For 12 crystals of space group R-3m, I give the volume per atom and Fermi velocity below. These are calculated values, obtained with r2SCAN as implemented in VASP 6.6.1.

| crystal | volume per atom (Å³) | mean Fermi velocity (×10⁵ m/s) |
|---|---|---|
| TiPd | 15.701 | 3.09 |
| AgAuO2 | 15.249 | 3.35 |
| FePd | 13.769 | 3.94 |
| NbRu | 15.850 | 4.21 |
| LaNi2Si | 17.323 | 4.56 |
| TiAlN2 | 8.929 | 5.04 |
| ThPb | 30.391 | 5.17 |
| Ca2N | 24.112 | 5.21 |
| Hg2TeSe | 26.060 | 5.91 |
| ZrNbC2 | 12.080 | 6.58 |
| LiIn | 21.301 | 9.69 |
| GaBAs2 | 15.568 | 10.24 |

- The Fermi velocity does not follow the volume per atom in any clear way here.
- ThPb has the largest volume per atom here (30.391 Å³), while TiAlN2 has the smallest (8.929 Å³).
- TiPd and GaBAs2 share almost the same volume per atom, at 15.701 Å³ and 15.568 Å³, but their Fermi velocity differs, 3.09 ×10⁵ m/s for TiPd and 10.24 ×10⁵ m/s for GaBAs2.